### Calculated band gap, effective electron mass and mean nearest-neighbour distance of crystals that contain oxygen

The table below lists the band gap, effective electron mass and mean nearest-neighbour distance of 15 crystals that contain oxygen. All values were calculated with AM05 in VASP.

| crystal | band gap (eV) | electron mass (mₑ) | mean nearest-neighbour distance (Å) |
|---|---|---|---|
| CO2 (P6_222) | 6.185 | 1.2 | 1.39 |
| NaNb2HO6 (R3) | 2.774 | 1.0 | 1.77 |
| TiSiGe2O8 (Cmmm) | 1.616 | 1.3 | 1.85 |
| HfSiGe2O8 (Cmmm) | 2.203 | 0.3 | 1.87 |
| ScAlCu2O4 (P-3m1) | 1.919 | 0.6 | 1.88 |
| LaScAl2O6 (P4/mmm) | 1.984 | 0.7 | 2.00 |
| YAlIn2O6 (R3) | 2.380 | 0.3 | 2.01 |
| LaAuO2 (Pnnm) | 2.171 | 0.4 | 2.11 |
| CsLiSO (P3m1) | 1.026 | 0.7 | 2.15 |
| Sr2HfSnO6 (C2/m) | 4.113 | 0.4 | 2.15 |
| BaNaTiBiO6 (F-43m) | 0.751 | 0.3 | 2.15 |
| Ba2TiPbO6 (P4/mmm) | 0.784 | 0.3 | 2.18 |
| Ca2ZrSnO6 (P4/mmm) | 2.794 | 0.3 | 2.19 |
| SrZrO3 (cubic perovskite) | 3.295 | 0.5 | 2.24 |
| HfGeSO2 (P4/mmm) | 0.557 | 0.2 | 2.28 |

The mean nearest-neighbour distance spans a range from 1.39 Å for CO2 up to 2.28 Å for HfGeSO2, which mark the smallest and largest values in the set. The mean nearest-neighbour distance mostly runs against the effective electron mass. Crystals whose effective electron mass is larger generally show a smaller mean nearest-neighbour distance. There are exceptions, CsLiSO among them. Its effective electron mass (0.7 mₑ) is larger than that of HfSiGe2O8 (0.3 mₑ), while its mean nearest-neighbour distance (2.15 Å) is larger than that of HfSiGe2O8 (1.87 Å). With AM05, calculated band gaps usually come out too small compared with measurement. These results do not show that every listed crystal can be made. Several may exist only on paper.